Volume per atom, formation energy and net spin moment per atom outside the frozen 4f shells in a set of crystals that contain oxygen

Below are volume per atom, formation energy and net spin moment per atom outside the frozen 4f shells for 8 crystals that contain oxygen. They come from calculations with PBE+U, carried out in VASP. Unlike the other columns, the mean atomic mass is taken from the formula rather than calculated.

| crystal | mean atomic mass (u) | volume per atom (Å³) | formation energy (eV/atom) | net moment per atom, without frozen 4f (μB) |
|---|---|---|---|---|
| NdCoSeO6 (P-31c) | 42 | 12.03 | -2.01 | 0.00 |
| PrVO4 (I4_1/amd) | 43 | 15.26 | -3.17 | 0.00 |
| Ba2SmV2O7 (I4/mmm) | 53 | 13.89 | -3.00 | 0.25 |
| TmCrTeO6 (P-31c) | 49 | 12.40 | -2.55 | 0.33 |
| LiNdCr2O6 (Pmc2_1) | 35 | 10.85 | -2.51 | 0.40 |
| Sr3DyMn2O8 (Amm2) | 47 | 13.26 | -2.88 | 0.50 |
| Sm2Mn2O7 (Fd-3m) | 48 | 12.00 | -2.82 | 0.55 |
| NdMn4Cu3O12 (Im-3) | 37 | 10.37 | -1.84 | 0.80 |

Broadly, a larger volume per atom comes with a smaller net spin moment per atom outside the frozen 4f shells in this table, although the pattern is not strict. Sr3DyMn2O8 and NdCoSeO6 go against this tendency. Sr3DyMn2O8 has the larger volume per atom (13.26 Å³ against 12.03 Å³), yet its net spin moment per atom outside the frozen 4f shells is larger (0.50 μB against 0.00 μB).

Averaged over the 3 crystals that contain manganese, the net spin moment per atom outside the frozen 4f shells is 0.62 μB. For the rest it is 0.20 μB. NdCoSeO6 and Sm2Mn2O7 are almost equal in volume per atom, at 12.03 Å³ and 12.00 Å³, but clearly apart in net spin moment per atom outside the frozen 4f shells, at 0.00 μB and 0.55 μB.